For 11 point defects in crystals that contain germanium, the table gives the substitution energy and distance to the site's neighbours as calculated with PBE in GPAW 26.7.0.

| crystal | crystal structure | defect | substitution energy (eV) | mean distance to neighbours (Å) |
|---|---|---|---|---|
| Si3Ge2 | R3m | As-doped, cell of 40 atoms | 0.40 | 2.5203 |
| SiGe | P3m1 | Bi-doped, cell of 32 atoms | 1.44 | 2.6701 |
| Si7Ge | Pm | Bi-doped, cell of 32 atoms | 1.54 | 2.6748 |
| Ge3N4 | P31c | C-doped, cell of 28 atoms | 2.17 | 1.9189 |
| Si5Ge3 | Pm | Ga-doped, cell of 32 atoms | 0.44 | 2.4451 |
| SiGe11 | P3m1 | In-doped, cell of 48 atoms | 0.56 | 2.5976 |
| SiGe2C | P3m1 | Ga-doped, cell of 36 atoms | 0.09 | 2.0311 |
| SiGe3 | P3m1 | B-doped, cell of 32 atoms | 0.97 | 2.1827 |
| SiGe2Sn | R3m | In-doped, cell of 28 atoms | -0.04 | 2.6618 |
| Si3Ge | R-3 | In-doped, cell of 32 atoms | 0.44 | 2.6534 |
| CoGe | P2_13 | Fe-doped, cell of 32 atoms | 0.25 | 2.6600 |

The distance to the site's neighbours and the substitution energy show no clear relation in this table. Although the distance to the site's neighbours of Bi-doped Si7Ge (2.6748 Å) is close to that of Fe-doped CoGe (2.6600 Å), the two differ clearly in substitution energy, with 1.54 eV and 0.25 eV.